The table below lists the net spin moments per atom of 18 crystals of space group Pmmm, which I calculated with r2SCAN in VASP 6.6.1. Before these calculations, I relaxed all structures with PBE. The mean atomic mass in the table is not a result of the calculations but follows directly from the chemical formula.

| crystal | mean atomic mass (u) | net moment per atom (μB) |
|---|---|---|
| Cr3SiO8 | 26.0 | 0.50 |
| MgFeO2 | 28.0 | 0.00 |
| Ti2NbVO8 | 30.6 | 0.16 |
| NbV2MoO8 | 34.9 | 0.35 |
| SrCaTaVO6 | 45.6 | 0.20 |
| Nb2VWO8 | 45.7 | 0.24 |
| VWMo2O8 | 46.2 | 0.23 |
| Fe3Ni3Si2 | 50.0 | 1.00 |
| Mn2CoNi | 56.9 | 0.33 |
| Fe3Co4Ni5 | 58.1 | 1.58 |
| Mn2Al4NiHg | 59.6 | 0.71 |
| Ti2NbVSe8 | 72.6 | 0.13 |
| MnFeCo2Ni2Pt2 | 92.0 | 1.57 |
| CoRu7 | 95.8 | 0.27 |
| MnCdTe2 | 105.6 | 0.00 |
| Fe3Co4Pt5 | 114.9 | 1.59 |
| MnCoPt2 | 126.0 | 0.00 |
| FeNiAuPt | 126.6 | 1.13 |

For MnCoPt2 and FeNiAuPt I obtain nearly equal mean atomic masses (126.0 u and 126.6 u) but distinctly different net spin moments per atom, namely 0.00 μB and 1.13 μB. The net spin moments per atom show no clear dependence on the mean atomic masses in this table.